Table of formation energies for crystals of space group Imm2 that contain germanium

Here we collect calculated formation energies for 9 crystals of space group Imm2 that contain germanium. The calculations used PBE and were run in Quantum ESPRESSO 7.5. The mean atomic mass is included for reference. It is fixed by the formula, not computed.

| crystal | mean atomic mass (u) | formation energy (eV/atom) |
|---|---|---|
| Si3GeO8 | 24 | -2.329 |
| Ti3VSi4Ge4 | 50 | -0.269 |
| SiGe5 | 65 | 0.011 |
| Sr6SiGeO2 | 66 | -1.371 |
| Ge5Sn3C2 | 74 | 0.547 |
| Ge2Sn | 88 | 0.033 |
| Ge3Sn4Pb3 | 131 | 0.164 |
| GeBi2Te3Se | 136 | -0.121 |
| Ge3Sn3Pb4 | 140 | 0.187 |

Crystals with a higher mean atomic mass mostly have a higher formation energy as well, though this is a tendency and not a strict rule. Compare GeBi2Te3Se with Ge5Sn3C2. Although GeBi2Te3Se has the higher mean atomic mass (136 u versus 74 u), its formation energy of -0.121 eV/atom is lower than the 0.547 eV/atom of Ge5Sn3C2. The formation energy ranges from -2.329 eV/atom for Si3GeO8 to 0.547 eV/atom for Ge5Sn3C2. The mean formation energy is -0.990 eV/atom for the 4 crystals that contain silicon and 0.162 eV/atom for all others. SiGe5 and Sr6SiGeO2 have nearly the same mean atomic mass (65 u and 66 u) but clearly different formation energies: 0.011 eV/atom and -1.371 eV/atom. Whether all of these crystals can be made is not something these calculations show, and some of them exist only on paper.